Crystals of space group R-3c that contain oxygen: calculated refractive index and Poisson's ratio

Using the unnamed code with PBEsol, we obtained the refractive index and Poisson's ratio of 7 crystals of space group R-3c that contain oxygen, listed below.

```
crystal  long-wavelength refractive index  Poisson's ratio
TaAgO3                               2.63             0.34
Ga2O3                                2.11             0.31
Y2O3                                 2.05             0.31
Lu2O3                                2.09             0.30
ScGaO3                               2.23             0.30
MgCO3                                1.68             0.25
Al2O3                                1.81             0.24
```

The Poisson's ratio is highest for TaAgO3 (0.34) and lowest for Al2O3 (0.24). The Poisson's ratio and the refractive index broadly rise together: where the Poisson's ratio is higher, the refractive index is mostly higher. For Y2O3 and ScGaO3 the pattern is reversed: Y2O3 leads in Poisson's ratio (0.31 against 0.30), yet its refractive index is lower (2.05 against 2.23).